Calculations with PBEsol in the unnamed plane-wave code gave minimum optical phonon frequency, density and elastic constant C44 for 11 crystals that contain nitrogen. The results are listed below.

| crystal | structure | min. optical phonon at Γ (cm⁻¹) | density (g/cm³) | C44 (GPa) |
|---|---|---|---|---|
| YGaN2 | P4/mmm | −263 | 6.231 | 102.5 |
| AlGaIn4N6 | P3m1 | 51 | 6.358 | 53.5 |
| ScGa5N6 | P3m1 | 59 | 5.585 | 53.6 |
| Ta2RuN3 | P-62m | 68 | 12.856 | 97.5 |
| Si5PbN8 | R-3m | 123 | 5.800 | 178.1 |
| ZrTiNb2N4 | I-4m2 | 140 | 7.490 | 107.6 |
| NbMoN2 | P6_3/mmc | 142 | 8.808 | 275.9 |
| B3AsPN | P3m1 | 160 | 4.070 | 133.0 |
| TaWCN | P3m1 | 163 | 15.441 | 271.6 |
| Ti3AlN4 | R-3m | 179 | 5.180 | 199.9 |
| VWN2 | P-6m2 | 215 | 11.777 | 205.6 |

- NbMoN2 has the highest elastic constant C44 in the table, 275.9 GPa. The lowest elastic constant C44 belongs to AlGaIn4N6, with 53.5 GPa.
- Crystals with a higher minimum optical phonon frequency mostly have a higher elastic constant C44 as well.
- Ti3AlN4 and NbMoN2 break the trend. The minimum optical phonon frequency is higher for Ti3AlN4 (179 cm⁻¹) than for NbMoN2 (142 cm⁻¹). The elastic constant C44 is lower for Ti3AlN4 (199.9 GPa) than for NbMoN2 (275.9 GPa).
- The minimum optical phonon frequency is almost equal for ZrTiNb2N4 (140 cm⁻¹) and NbMoN2 (142 cm⁻¹). The elastic constant C44 is not: 107.6 GPa for ZrTiNb2N4, 275.9 GPa for NbMoN2.

Phonon frequencies follow. By convention, imaginary frequencies appear with a negative sign. A structure with an imaginary frequency is not stable in this form. These calculations do not show whether all of these crystals can be made. Some exist only on paper.